For 11 crystals that contain caesium we computed the band gaps with PBEsol in Quantum ESPRESSO 7.5, and the results are collected in the table. We list the mean atomic mass as well, but it is fixed by the formula and not computed in these runs.

<table>
<tr><th>crystal</th><th>band gap (eV)</th><th>mean atomic mass (u)</th></tr>
<tr><td>Cs2Au2I5Cl (I4mm)</td><td>0.4</td><td>133.0</td></tr>
<tr><td>CsScF4 (I-4m2)</td><td>6.6</td><td>42.3</td></tr>
<tr><td>Cs4LiV2AgO8 (Cm)</td><td>3.1</td><td>54.8</td></tr>
<tr><td>Cs2TiPCl (P-6m2)</td><td>0.0</td><td>76.0</td></tr>
<tr><td>Cs4CuRhC4 (P-3m1)</td><td>1.0</td><td>74.6</td></tr>
<tr><td>CsLaZr2Se6 (P-6m2)</td><td>0.0</td><td>92.8</td></tr>
<tr><td>Cs2TeBrF6 (Fm-3m)</td><td>0.0</td><td>58.7</td></tr>
<tr><td>CsHfSb (P4/nmm)</td><td>0.0</td><td>144.4</td></tr>
<tr><td>Cs2PtF6 (Fm-3m)</td><td>2.7</td><td>63.9</td></tr>
<tr><td>Cs2HfCl6 (Fm-3m)</td><td>4.1</td><td>73.0</td></tr>
<tr><td>Cs2SiP2 (Ibam)</td><td>1.2</td><td>71.2</td></tr>
</table>

For the 3 crystals that contain fluorine, the band gap averages 3.1 eV, compared with 1.2 eV for all the others. If you compare two crystals from the table, the one with the larger band gap usually has the lower mean atomic mass. Compare Cs4CuRhC4 with Cs2TeBrF6. Although Cs4CuRhC4 has a larger band gap (1.0 eV versus 0.0 eV), its mean atomic mass is higher (74.6 u versus 58.7 u).